**A table of ionisation energy and minimum direct gap for films that contain arsenic**

Here we look at 18 films that contain arsenic. For each one, the ionisation energy and minimum direct gap were calculated with PW91, using GPAW. Note for beginners: the structures were not relaxed with the same method. That step was done beforehand with PBE.

```
crystal	crystal structure	film	ionisation energy (eV)	minimum direct gap (eV)
GaInSbAs(11-20)	P3m1	4.4 Å	5.079	1.5
Al2GaAs3(010)	–	12 Å, As at the surface	5.207	1.4
AlAs(110)	zinc blende	8.1 Å	5.414	1.7
Ga2AsP(110)	Pmc2_1	3.4 Å	5.506	2.1
GaInAsP(010)	Cm	8.3 Å	5.047	1.2
Cd2Si2As3P(11-20)	–	8 Å, P at the surface	4.941	0.5
Al3Ga2As2P3(100)	Imm2	7.9 Å	5.504	1.3
In2AsP(11-20)	R3m	8.6 Å	5.115	1.0
Al2Ga4Sb4AsP(010)	–	9 Å, P at the surface	4.751	0.7
Ga5AsP4(100)	Imm2	7.9 Å	5.349	1.3
GaIn2As2P(100)	Imm2	4.2 Å	5.276	1.7
Al2GaAs2P(010)	–	12 Å, P at the surface	5.310	1.5
Cd2Si2SbAs3(11-20)	–	8 Å, Sb at the surface	4.584	0.4
Al5Ga5In5As9P6(010)	–	10 Å, P at the surface	5.154	0.9
AlIn2AsP2(11-20)	P3m1	4.2 Å	5.447	2.1
In2BiAs(110)	–	10 Å, As at the surface	4.651	0.2
AlGaInAs3(010)	–	10 Å, As at the surface	5.012	0.9
Ga5InAs3P3(10-10)	P31m	6.0 Å	5.531	1.4
```

As a rule, crystals with a larger minimum direct gap also have a higher ionisation energy, though there are exceptions. Not every pair follows this. The ionisation energy of GaIn2As2P(100) (5.276 eV) is lower than that of Al3Ga2As2P3(100) (5.504 eV), even though GaIn2As2P(100) has a larger minimum direct gap, 1.7 eV against 1.3 eV. Of the crystals in the table, Ga5InAs3P3(10-10) has the highest ionisation energy, at 5.531 eV, and Cd2Si2SbAs3(11-20) has the lowest, at 4.584 eV. Averaged over the 3 crystals that contain antimony, the ionisation energy is 4.805 eV, compared with 5.231 eV for the remaining crystals.